The outward shift of the neighbours and defect formation energy listed here for 7 point defects in crystals that contain nitrogen are calculated values (MACE-MPA-0, MACE 0.3.16).

| crystal | crystal structure | defect | mean outward shift of neighbours (Å) | defect formation energy (eV) |
|---|---|---|---|---|
| Zr4N3 | R3m | N vacancy (site 3 of 3), cell of 27 atoms | 0.030 | -0.497 |
| Sc2Al3InN6 | Amm2 | N vacancy (site 5 of 6), cell of 23 atoms | 0.024 | 2.344 |
| ZrTi5N6 | C2/m | N vacancy (next to 5 Ti and 1 Zr), cell of 35 atoms | 0.079 | 2.518 |
| Ti4C3N | Pm-3m | N vacancy, cell of 31 atoms | 0.118 | 2.787 |
| TiTaNb2N4 | P3m1 | Ti vacancy, +1.5% biaxial strain in the (0001) plane, cell of 31 atoms | 0.051 | 2.907 |
| YScN2 | C2/m | N vacancy (next to 2 Sc and 4 Y), cell of 31 atoms | 0.108 | 2.952 |
| Si2GeN4 | Imma | Si vacancy (4-fold site), cell of 55 atoms | 0.206 | 6.403 |

On the whole, the defect formation energy is higher for crystals whose outward shift of the neighbours is larger. The tendency fails for the N vacancy in Zr4N3 compared with the N vacancy in Sc2Al3InN6. Its outward shift of the neighbours is larger (0.030 Å against 0.024 Å), but its defect formation energy is lower (-0.497 eV against 2.344 eV). The defects are neutral, and their energies are for atoms exchanged with the pure elements.